### Table of density of states near the Fermi level and change in volume per atom for point defects in crystals that contain aluminium

The table below gives the density of states near the Fermi level and change in volume per atom of 10 point defects in crystals that contain aluminium, calculated with PBEsol in the unnamed plane-wave code.

| crystal | crystal structure | defect | DOS within 0.4 eV of the Fermi level (states/eV per atom) | change in volume (%) |
|---|---|---|---|---|
| ScAl2 | cubic Laves | 25% Hf | 0.47 | -1.434 |
| Al5Rh2 | P6_3/mmc | Ni-doped, cell of 28 atoms | 0.20 | -1.347 |
| Al2BiP | R-3m | 3.12% Hf, −1.2% biaxial strain in the (0001) plane | 0.39 | -0.400 |
| Al2Cu | I4/mcm | 3.12% Li | 0.34 | -0.108 |
| AlMoB | Cmcm | 10% W | 0.22 | -0.010 |
| AlFe | CsCl type | Ga-doped, cell of 32 atoms | 1.15 | 0.065 |
| Al5Mo | R-3c | Hg-doped, cell of 48 atoms | 0.23 | 0.906 |
| NbAl3 | I4/mmm | Hg-doped, cell of 36 atoms | 0.23 | 0.943 |
| AlCu | C2/m | 5% Hg | 0.22 | 1.157 |
| CaAl2Ni3 | P6/mmm | Ba-doped, cell of 36 atoms | 0.46 | 1.737 |

Within this set of crystals, the density of states near the Fermi level cannot be read off from the change in volume per atom. The highest density of states near the Fermi level in the table belongs to Ga-doped AlFe, at 1.15 states/eV per atom, and the lowest to Ni-doped Al5Rh2, at 0.20 states/eV per atom.